## Point defects in crystals that contain scandium: maximum atomic spin moment, distance to the site's neighbours and maximum gap near the Fermi level

Calculations with PBEsol in VASP 6.6.1 supplied the maximum atomic spin moment, distance to the site's neighbours and maximum gap near the Fermi level shown for the 6 point defects in crystals that contain scandium in this table.

| crystal | crystal structure | defect | max. spin moment of an atom (μB) | mean distance to neighbours (Å) | max. gap near the Fermi level (eV) |
|---|---|---|---|---|---|
| Sc2SnPbO6 | R3 | Mn-doped, cell of 30 atoms | 3.54 | 2.040 | 0.90 |
| ScGaO3 | R3c | Ti-doped, cell of 40 atoms | 0.76 | 2.053 | 3.84 |
| ScTaO4 | Pc | 6.25% N | 0.46 | 2.187 | 2.07 |
| ScZnInO4 | R3m | Au-doped, cell of 28 atoms | 0.39 | 2.215 | 0.60 |
| YSc3Al2N6 | Cm | 5.56% C | 0.30 | 2.286 | 1.56 |
| ScSbS3 | – | 14.3% Pb, sheet | 0.12 | 2.836 | 1.13 |

No consistent pattern links the maximum gap near the Fermi level to the maximum atomic spin moment among these crystals. At 3.84 eV, the maximum gap near the Fermi level of Ti-doped ScGaO3 is the largest listed, whereas that of Au-doped ScZnInO4, at 0.60 eV, is the smallest.